## Computed distance to the site's neighbours and substitution energy of selected point defects in crystals that contain molybdenum

The table below gives the distance to the site's neighbours and substitution energy of 10 point defects in crystals that contain molybdenum, which I calculated with MACE-MPA-0 in MACE.

| crystal | crystal structure | defect | mean distance to neighbours (Å) | substitution energy (eV) |
|---|---|---|---|---|
| GaMo2C | P6_3/mmc | V-doped, cell of 32 atoms | 1.9996 | -0.880 |
| VMoN2 | P6_3/mmc | Co-doped, cell of 32 atoms | 2.0774 | 2.006 |
| MoN | P6_3/mmc | Zr-doped, cell of 72 atoms | 2.2459 | -1.631 |
| Ti2NbMoN4 | P-3m1 | Sb-doped, cell of 32 atoms | 2.2983 | 4.411 |
| Ru6WMo | P-6m2 | Ni-doped, cell of 24 atoms | 2.7145 | 0.171 |
| Mo | bcc | Ni-doped, cell of 32 atoms | 2.7291 | 0.847 |
| Nb3Mo13 | Pm-3m | Ti-doped, cell of 32 atoms | 2.7645 | -0.425 |
| W7Mo | C2/m | Ta-doped, cell of 24 atoms | 2.7661 | -0.568 |
| WMoSe4 | – | Sb-doped, sheet, cell of 36 atoms | 2.7815 | 1.553 |
| Al5Mo | R-3c | Nb-doped, cell of 48 atoms | 2.8007 | -0.200 |

I find the largest value of distance to the site's neighbours for Nb-doped Al5Mo, 2.8007 Å, and the smallest for V-doped GaMo2C, 1.9996 Å. The distance to the site's neighbours and the substitution energy do not follow each other in any clear way here. Taking only the 3 crystals that contain nitrogen, the mean distance to the site's neighbours is 2.2072 Å, compared with 2.6509 Å for all other entries.

The energies below are for neutral defects, taking the pure elements as the source and sink of the exchanged atoms.